**Maximum gap near the Fermi level, defect formation energy and outward shift of the neighbours in a set of point defects in crystals that contain silicon**

Here are 6 point defects in crystals that contain silicon. For each one the table gives the maximum gap near the Fermi level, defect formation energy and outward shift of the neighbours. These are calculated values, from PBEsol runs in Quantum ESPRESSO.

```json
[
  {"crystal": "Si2Ge3Sn", "crystal structure": "Cm", "defect": "Si-on-Ge antisite (next to 1 Ge, 1 Si and 2 Sn), cell of 36 atoms", "max. gap near the Fermi level (eV)": 0.2, "defect formation energy (eV)": 0.08, "mean outward shift of neighbours (Å)": 0.0},
  {"crystal": "SiC", "crystal structure": "zinc blende", "defect": "Si vacancy, cell of 53 atoms", "max. gap near the Fermi level (eV)": 0.5, "defect formation energy (eV)": 7.19, "mean outward shift of neighbours (Å)": 0.2},
  {"crystal": "Si3Ge3N8", "crystal structure": "Pm", "defect": "N vacancy (site 5 of 8), cell of 27 atoms", "max. gap near the Fermi level (eV)": 0.7, "defect formation energy (eV)": 2.70, "mean outward shift of neighbours (Å)": -0.1},
  {"crystal": "Si5GeN8", "crystal structure": "Pm", "defect": "N vacancy (site 1 of 8), cell of 27 atoms", "max. gap near the Fermi level (eV)": 1.4, "defect formation energy (eV)": 4.46, "mean outward shift of neighbours (Å)": -0.1},
  {"crystal": "Ge2SiN4", "crystal structure": "Pm", "defect": "Si-on-Ge antisite (site 2 of 4), cell of 28 atoms", "max. gap near the Fermi level (eV)": 2.9, "defect formation energy (eV)": -2.61, "mean outward shift of neighbours (Å)": -0.1},
  {"crystal": "SiGeO4", "crystal structure": "C222_1", "defect": "O vacancy (site 1 of 2), cell of 23 atoms", "max. gap near the Fermi level (eV)": 4.5, "defect formation energy (eV)": 3.97, "mean outward shift of neighbours (Å)": -0.3}
]
```

The outward shift of the neighbours ranges from -0.3 Å for the O vacancy in SiGeO4 to 0.2 Å for the Si vacancy in SiC. Crystals with a larger maximum gap near the Fermi level tend to have a smaller outward shift of the neighbours. The rule is not strict. Compare the Si vacancy in SiC and the Si-on-Ge antisite in Si2Ge3Sn. The Si vacancy in SiC has the larger maximum gap near the Fermi level, 0.5 eV against 0.2 eV. But its outward shift of the neighbours, 0.2 Å, is larger than the 0.0 Å of the Si-on-Ge antisite in Si2Ge3Sn.

We treat neutral defects only. Their energies refer to exchange of atoms with the pure elements.